**Comparison of elastic constant C13, minimum optical phonon frequency, longitudinal speed of sound and estimated Vickers hardness across crystals that contain antimony**

For 10 crystals that contain antimony, we calculated the elastic constant C13, minimum optical phonon frequency, longitudinal speed of sound and estimated Vickers hardness with MACE-MPA-0 in MACE, and the results are collected below.

| crystal | C13 (GPa) | min. optical phonon at Γ (cm⁻¹) | longitudinal speed of sound (km/s) | estimated Vickers hardness (GPa) |
|---|---|---|---|---|
| Al5SbP4 (I-4) | 69.6 | 115.3 | 7.109 | 6.35 |
| Al2Ga3SbP4 (R3m) | 47.5 | 43.0 | 5.723 | 5.42 |
| Al6InSb5P2 (R3m) | 37.6 | 25.4 | 4.724 | 3.68 |
| AlGa2SbAs2 (I-4m2) | 48.3 | 64.3 | 4.523 | 4.40 |
| In5SbP4 (I-4) | 51.1 | 62.8 | 4.441 | 3.82 |
| Ga4BSb2As3 (R3m) | 35.5 | 36.5 | 4.426 | 4.68 |
| AlGa5Sb3As3 (P3m1) | 28.8 | 30.0 | 4.260 | 4.17 |
| Ga2In3Sb4As (R3m) | 24.7 | 27.2 | 3.623 | 3.00 |
| Ga2In3Sb5 (R3m) | 24.9 | 26.8 | 3.614 | 3.02 |
| InSb (wurtzite) | 21.8 | 35.3 | 3.413 | 2.70 |

The minimum optical phonon frequency ranges from 25.4 cm⁻¹ for Al6InSb5P2 up to 115.3 cm⁻¹ for Al5SbP4. Crystals with a higher elastic constant C13 mostly show a higher minimum optical phonon frequency as well, with some exceptions. This does not hold for Al6InSb5P2 and InSb. The elastic constant C13 of Al6InSb5P2 is higher (37.6 GPa against 21.8 GPa), but its minimum optical phonon frequency of 25.4 cm⁻¹ is lower than the 35.3 cm⁻¹ of InSb. Of the crystals in the table, 4 contain phosphorus. Their mean minimum optical phonon frequency is 61.6 cm⁻¹, while that of the others is 36.7 cm⁻¹.